Calculated shear modulus, longitudinal speed of sound and bulk modulus of crystals that contain oxygen

This brief covers 15 crystals that contain oxygen. Their shear modulus, longitudinal speed of sound and bulk modulus, as listed in the table, were calculated with SevenNet-0 in SevenNet.

<table>
<tr><th>crystal</th><th>structure</th><th>shear modulus (GPa)</th><th>longitudinal speed of sound (km/s)</th><th>bulk modulus (GPa)</th></tr>
<tr><td>Mg3Cd5O8</td><td>Pm</td><td>26</td><td>5.0</td><td>98</td></tr>
<tr><td>YAgSO</td><td>R3m</td><td>18</td><td>4.1</td><td>73</td></tr>
<tr><td>MgCo7O8</td><td>P3m1</td><td>24</td><td>5.3</td><td>102</td></tr>
<tr><td>TaVIr2O8</td><td>Cmm2</td><td>59</td><td>5.7</td><td>218</td></tr>
<tr><td>V2AlGaO6</td><td>R3</td><td>46</td><td>7.2</td><td>191</td></tr>
<tr><td>Bi4AsIO4</td><td>C2/m</td><td>25</td><td>2.9</td><td>41</td></tr>
<tr><td>MgPdO2</td><td>Pmna</td><td>30</td><td>5.4</td><td>120</td></tr>
<tr><td>LaYCu2O4</td><td>C2/m</td><td>26</td><td>5.2</td><td>104</td></tr>
<tr><td>Ba4TiTa2FeO12</td><td>I4/mmm</td><td>69</td><td>5.6</td><td>134</td></tr>
<tr><td>ReMoO6</td><td>P4mm</td><td>77</td><td>6.8</td><td>151</td></tr>
<tr><td>Na6Li2HfO6</td><td>P1</td><td>34</td><td>5.3</td><td>61</td></tr>
<tr><td>La2YAlO6</td><td>R-3</td><td>49</td><td>5.7</td><td>132</td></tr>
<tr><td>Sc3AlO6</td><td>R3</td><td>85</td><td>8.7</td><td>181</td></tr>
<tr><td>ScAl2SbO6</td><td>R3</td><td>76</td><td>7.0</td><td>141</td></tr>
<tr><td>YTaSiGeO8</td><td>I-4m2</td><td>68</td><td>6.8</td><td>182</td></tr>
</table>

The highest longitudinal speed of sound in the table belongs to Sc3AlO6 (8.7 km/s). The lowest belongs to Bi4AsIO4 (2.9 km/s). As a rule, though not without exception, the crystals with a higher longitudinal speed of sound also show a higher bulk modulus. The tendency does not hold for ScAl2SbO6 and TaVIr2O8. Although ScAl2SbO6 has a higher longitudinal speed of sound (7.0 km/s, against 5.7 km/s for TaVIr2O8), its bulk modulus of 141 GPa is lower than the 218 GPa of TaVIr2O8. Na6Li2HfO6 and Mg3Cd5O8 also do not follow the trend. The longitudinal speed of sound is higher for Na6Li2HfO6 (5.3 km/s) than for Mg3Cd5O8 (5.0 km/s), while the bulk modulus of Na6Li2HfO6 (61 GPa) is lower than that of Mg3Cd5O8 (98 GPa). TaVIr2O8 and Ba4TiTa2FeO12 have nearly the same longitudinal speed of sound (5.7 km/s and 5.6 km/s) but clearly different values of bulk modulus (218 GPa and 134 GPa). Averaged over the 4 crystals that contain aluminium, the longitudinal speed of sound is 7.2 km/s. For the remaining crystals the mean is 5.3 km/s.